The density and minimum direct gap were calculated for 12 crystals that contain tellurium. The method is PBE+D3(BJ). The program is CP2K 2026.2.

```
crystal	structure	density (g/cm³)	minimum direct gap (eV)
Bi2Te2S	R-3m	7.55	0.15
Sb4Te4SeS	Pm	6.26	0.30
Sb2Te3	Pnma	6.40	0.56
CdTe	P3_121	6.58	0.66
Zn5Te2Se3	Imm2	5.43	0.81
Zn4TeS3	Cm	4.66	0.84
Zn5TeSe4	I-4m2	5.33	1.02
MgPb5Te3Se3	P3m1	5.94	1.07
Zn4Te3S	P-43m	5.37	1.07
MgZn2CdTe4	Cm	5.16	1.10
Mg5TeSe2S2	I-4m2	2.99	2.00
GaTeCl	Pnnm	4.50	2.11
```

The largest value of the density is 7.55 g/cm³, for Bi2Te2S. The smallest is 2.99 g/cm³, for Mg5TeSe2S2. The density and the minimum direct gap tend to move in opposite directions. A higher density mostly goes with a smaller minimum direct gap. The tendency does not hold for MgPb5Te3Se3 and Zn4TeS3. The density of MgPb5Te3Se3 is higher (5.94 g/cm³, against 4.66 g/cm³ for Zn4TeS3). Its minimum direct gap is larger (1.07 eV, against 0.84 eV). Among the crystals, 3 contain magnesium. On average, their density is 4.70 g/cm³. The remaining crystals average 5.79 g/cm³.